# Crystals of the Cu3Au type, density and lattice parameter a

For 17 crystals of the Cu3Au type we now have density and lattice parameter a, calculated at the PET-MAD-S 1.6 level in UPET. They are all in the table.

| crystal | density (g/cm³) | a (Å) |
|---|---|---|
| ZrIr3 | 17.9 | 3.9579 |
| YPt3 | 16.2 | 4.1067 |
| Pd3Pt | 14.2 | 3.9145 |
| TaRh3 | 14.0 | 3.8681 |
| Cu3Pt | 12.8 | 3.6852 |
| CuRh3 | 11.6 | 3.7637 |
| Pd3Sn | 11.3 | 4.0045 |
| MgPd3 | 9.4 | 3.9285 |
| LuGa3 | 8.9 | 4.1549 |
| Ac3La | 8.0 | 5.5477 |
| In3Cu | 7.9 | 4.4069 |
| InSn3 | 7.3 | 4.7541 |
| BaSn3 | 6.7 | 4.9743 |
| AlIn3 | 6.5 | 4.5496 |
| YGa3 | 6.4 | 4.2582 |
| CaSn3 | 6.2 | 4.7347 |
| Zr3Al | 5.9 | 4.3948 |

The density runs from 5.9 g/cm³ for Zr3Al up to 17.9 g/cm³ for ZrIr3. Roughly speaking, density runs against lattice parameter a: a larger lattice parameter a mostly goes with a lower density. Ac3La and Zr3Al don't fit this. The lattice parameter a of Ac3La is larger (5.5477 Å vs. 4.3948 Å), but its density of 8.0 g/cm³ is higher than the 5.9 g/cm³ of Zr3Al. On average, the density is 14.4 g/cm³ for the 3 crystals that contain platinum and 9.1 g/cm³ for the others.